We ran PBE calculations in CP2K for 11 films with (111) faces. The table gives the resulting density of states near the Fermi level and work function for each of them.

\begin{tabular}{lrrrr}
\hline
crystal & crystal structure & film & DOS within 0.2 eV of the Fermi level (states/eV per atom) & work function (eV) \\
\hline
Fe3Pt(111) & Cu3Au type & 6.5 Å & 1.2 & 4.450 \\
Pt(111) & fcc & 6.9 Å & 2.3 & 5.781 \\
Rh2Ir4P3(111) & – & 10 Å, Rh at the surface & 0.4 & 4.132 \\
Ti2Nb9(111) & – & 10 Å, Ti at the surface & 1.5 & 3.503 \\
ZnPt3(111) & Cu3Au type & 6.8 Å & 1.0 & 5.225 \\
Nb(111) & bcc & 8.6 Å & 1.2 & 3.793 \\
Ru(111) & fcc & 8.8 Å & 1.7 & 5.036 \\
Cu(111) & – & 10 Å, Cu at the surface & 0.3 & 4.955 \\
Ti(111) & fcc & 19.0 Å & 1.8 & 4.521 \\
ZrIr3(111) & – & 9 Å, Ir at the surface & 1.1 & 4.801 \\
CoSi2(111) & fluorite & 6.2 Å & 0.6 & 5.176 \\
\hline
\end{tabular}

In this table, the work function and the density of states near the Fermi level show no clear relation. Compare Ru(111) and Cu(111): with a work function of 5.036 eV and 4.955 eV, they are very close, yet the density of states near the Fermi level is 1.7 states/eV per atom for one and 0.3 states/eV per atom for the other.